Calculated Fermi velocity and density of states at the Fermi level of crystals of three elements

Calculations with r2SCAN in VASP supply the Fermi velocity and density of states at the Fermi level of 12 crystals of three elements, and these values make up the table below. The crystal structures used here had previously been relaxed with PBEsol.

```
crystal,structure,mean Fermi velocity (×10⁵ m/s),DOS at the Fermi level (states/eV per atom)
NiPdGe2,P4mm,7.08,0.275
AlCuRh,P3m1,5.93,0.418
AlCuIr,P3m1,6.02,0.378
V2CO,R-3m,4.33,0.485
ZnGa2Ni,P-3m1,8.44,0.476
MgCoTe2,P-4m2,2.22,0.349
Au2HgN,P4/mmm,6.39,0.197
Zn2PdPt,Pmmm,11.80,0.188
HfVNi2,P4/mmm,2.69,1.231
MgNiTe2,P-4m2,4.03,0.766
HfTaNi2,P4/mmm,3.61,0.939
HfNbNi2,P4/mmm,3.27,1.038
```

A higher density of states at the Fermi level is generally accompanied by a lower Fermi velocity in this table. One exception is V2CO. Its density of states at the Fermi level of 0.485 states/eV per atom exceeds the 0.349 states/eV per atom of MgCoTe2, while its Fermi velocity, at 4.33 ×10⁵ m/s, is higher than that of MgCoTe2, at 2.22 ×10⁵ m/s. A second exception is found in ZnGa2Ni and AlCuIr: ZnGa2Ni has the higher density of states at the Fermi level (0.476 states/eV per atom against 0.378 states/eV per atom), yet its Fermi velocity of 8.44 ×10⁵ m/s is higher than that of AlCuIr, which is 6.02 ×10⁵ m/s. With densities of states at the Fermi level of 0.485 states/eV per atom and 0.476 states/eV per atom, V2CO and ZnGa2Ni are almost alike in this respect, yet the Fermi velocity is 4.33 ×10⁵ m/s for the one and 8.44 ×10⁵ m/s for the other.